In SIESTA, we ran LDA calculations on 6 crystals that contain oxygen. The table holds the resulting minimum direct gap, mean nearest-neighbour distance, effective hole mass and density.

| crystal | structure | minimum direct gap (eV) | mean nearest-neighbour distance (Å) | hole mass (mₑ) | density (g/cm³) |
|---|---|---|---|---|---|
| LiTaO2 | P6_3/mmc | 1.932 | 2.085 | 0.617 | 10.000 |
| CdGeO3 | R-3c | 1.129 | 1.963 | 1.920 | 7.583 |
| MgZn3O4 | Cc | 1.525 | 1.944 | 0.717 | 5.171 |
| Zr2HfTiO8 | Pm | 3.592 | 1.920 | 2.401 | 3.836 |
| Li8HfO6 | R-3 | 5.731 | 1.908 | 1.191 | 4.293 |
| Li8TiO6 | R-3 | 3.637 | 1.902 | 1.166 | 2.770 |

With 10.000 g/cm³, the density of LiTaO2 is the highest in this table. The density of Li8TiO6, 2.770 g/cm³, is the lowest. In most cases, the crystals whose mean nearest-neighbour distance is larger are also those whose density is higher. Not every pair fits. Take Zr2HfTiO8 (mean nearest-neighbour distance 1.920 Å, density 3.836 g/cm³) and Li8HfO6 (mean nearest-neighbour distance 1.908 Å, density 4.293 g/cm³): Zr2HfTiO8 has the larger mean nearest-neighbour distance, yet its density is lower.